### Computed Poisson's ratio, minimum optical phonon frequency and elastic constant C11 of crystals that contain selenium

For 17 crystals that contain selenium, the Poisson's ratio, minimum optical phonon frequency and elastic constant C11 were obtained from PBEsol calculations carried out in the unnamed plane-wave code, and the results are compiled below. The mean atomic mass is not a calculated result but follows directly from the chemical formula.

```
crystal             Poisson's ratio  min. optical phonon at Γ (cm⁻¹)  mean atomic mass (u)  C11 (GPa)
Zn4TeSe2S (P3m1)               0.31                             36.1                  72.4     100.96
MgZn5Se2S4 (P3m1)              0.32                             31.3                  53.1     110.67
Mg3Te2Se (I-4m2)               0.36                             45.7                  67.8      60.63
CdSe (wurtzite)                0.37                             33.0                  95.7      72.95
Mg2AlAgSe4 (I-42m)             0.36                             42.5                  62.4      67.85
MgGeSe3 (R-3)                  0.34                             69.5                  66.8     102.09
Ge3SeS2 (P-3m1)                0.20                            -89.0                  60.2     134.76
AlGaSe3 (R-3)                  0.34                             62.8                  66.7     128.73
Mg2Cd2TeSe3 (R3m)              0.36                             26.5                  79.7      69.98
GaCdSbSe (R3m)                 0.30                             38.4                  95.7      87.37
Ag4TeSe5 (I4/m)                0.36                             53.6                  95.4     129.15
Ag2HgGeSe4 (I-42m)             0.38                             18.3                 100.6      67.34
Y2Se3 (P-3m1)                  0.39                             76.5                  82.9      78.86
Al4GeSb2Se (I-42m)             0.28                             68.7                  62.9      82.41
CdGeSe2 (P4/mmm)               0.28                            -92.6                  85.7     116.87
LiInCo4Se8 (F-43m)             0.32                             93.5                  70.7     109.12
Cd5HgSe3S3 (P3m1)              0.37                             17.9                  91.3      82.82
```

The mean atomic mass and the minimum optical phonon frequency of the listed crystals do not appear to be correlated in any clear way. When the crystals are divided according to whether they contain germanium, mean minimum optical phonon frequencies of -5.0 cm⁻¹ (for the 5 that do) and 46.5 cm⁻¹ (for the others) are obtained. The upper end of the minimum optical phonon frequency range is occupied by LiInCo4Se8 (93.5 cm⁻¹) and the lower end by CdGeSe2 (-92.6 cm⁻¹). Negative entries in the table denote imaginary phonon frequencies, which indicate that the structure is not stable in this form.